Below are 7 films that contain indium. For each one the density of states near the Fermi level and work function were calculated with RPBE, using SIESTA 5.4.2. All structures were first relaxed. This was done with PBEsol.

```
crystal            crystal structure                     film  DOS within 0.2 eV of the Fermi level (states/eV per atom)  work function (eV)
MnInNi2(110)                 Heusler                    8.4 Å                                                       0.66                4.13
In2SbP(100)                        –   12 Å, P at the surface                                                       0.53                4.17
In2SbAs(100)                       –  12 Å, As at the surface                                                       0.44                4.07
InSb(100)                          –  12 Å, Sb at the surface                                                       0.40                4.02
In2SbN(100)                        –   12 Å, N at the surface                                                       0.38                4.55
Li4InAg2Bi(11-20)                R3m                    4.6 Å                                                       0.29                3.09
InCu3O2(0001)                   R-3m                    9.7 Å                                                       0.05                4.37
```

In2SbN(100) has the largest work function in the table, 4.55 eV. The smallest work function belongs to Li4InAg2Bi(11-20), with 3.09 eV. Compare the density of states near the Fermi level with the work function. No clear pattern appears.